The table lists the surface energy, work function, density of states near the Fermi level and net spin moment per atom of 10 films that contain manganese. I calculated all values with PBE in the unnamed plane-wave code.

| crystal | crystal structure | film | surface energy (J/m²) | work function (eV) | DOS within 0.2 eV of the Fermi level (states/eV per atom) | net moment per atom (μB) |
|---|---|---|---|---|---|---|
| Ti2MnCo(110) | P4/mmm | 4.2 Å | 2.231 | 4.1 | 1.22 | 0.38 |
| MnFeNi(110) | I4mm | 3.5 Å | 2.099 | 4.4 | 1.06 | 2.49 |
| LaMn2Si2(101) | I4/mmm | 3.8 Å | 1.713 | 4.6 | 0.82 | 1.23 |
| TaMn(100) | Cmmm | 11.1 Å | 2.272 | 3.6 | 0.80 | 0.69 |
| MnAl2Ni(110) | P4/mmm | 4.0 Å | 1.750 | 4.5 | 0.80 | 0.82 |
| MnPtTe2(10-10) | P-3m1 | 14.8 Å | 0.253 | 4.6 | 0.50 | 1.02 |
| NbMnGe4(100) | C2/m | 16.8 Å | 0.835 | 4.5 | 0.49 | 0.31 |
| MnTe2(001) | Fd-3m | 8.2 Å | 0.312 | 4.9 | 0.42 | 1.02 |
| MnZnPd4(010) | P2_1/m | 6.2 Å | 1.401 | 4.6 | 0.40 | 0.81 |
| MnFeB8(110) | P2/m | 5.0 Å | 1.752 | 5.1 | 0.21 | 0.06 |

Where the work function is larger, the density of states near the Fermi level is mostly lower. The tendency does not hold for LaMn2Si2(101) and NbMnGe4(100). With 4.6 eV against 4.5 eV, LaMn2Si2(101) has the larger work function, but its density of states near the Fermi level, 0.82 states/eV per atom, is higher than that of NbMnGe4(100), 0.49 states/eV per atom. Another exception concerns MnFeNi(110) and TaMn(100): MnFeNi(110) has the larger work function (4.4 eV against 3.6 eV), yet its density of states near the Fermi level of 1.06 states/eV per atom is higher than the 0.80 states/eV per atom of TaMn(100). The largest work function in the table belongs to MnFeB8(110) (5.1 eV), the smallest to TaMn(100) (3.6 eV).